Electron affinity, minimum direct gap and ionisation energy across films with (100) faces

Here 10 films with (100) faces appear with their electron affinity, minimum direct gap and ionisation energy, each computed with LAK using VASP. All structures were relaxed with PBEsol before these calculations.

```
crystal,crystal structure,film,electron affinity (eV),minimum direct gap (eV),ionisation energy (eV)
GaInAs2(100),Pmn2_1,8.3 Å,3.7,1.57,5.243
SrLaGaO4(100),I4mm,9.6 Å,1.5,3.17,4.652
Al3Sb2P(100),Imm2,4.2 Å,3.6,2.15,5.579
Ag2GeS3(100),Cmc2_1,5.8 Å,3.8,2.09,5.898
Cd2Hg3Te4Se(100),Imm2,4.6 Å,3.6,1.70,5.274
Zn5TeSeS3(100),Imm2,3.9 Å,3.0,2.21,5.182
GaInS2(100),Pmn2_1,7.6 Å,4.4,1.95,6.037
Al3BiAs2(100),I-4m2,4.2 Å,3.4,1.53,4.717
NaNO2(100),Imm2,8.9 Å,3.0,2.88,5.774
ZrO2(100),P4_2/nmc,9.0 Å,1.9,3.62,5.420
```

The table shows a tendency for the electron affinity to decrease as the minimum direct gap increases. Ag2GeS3(100) breaks the pattern relative to Al3BiAs2(100). Its minimum direct gap is larger (2.09 eV against 1.53 eV), and still its electron affinity is larger (3.8 eV against 3.4 eV).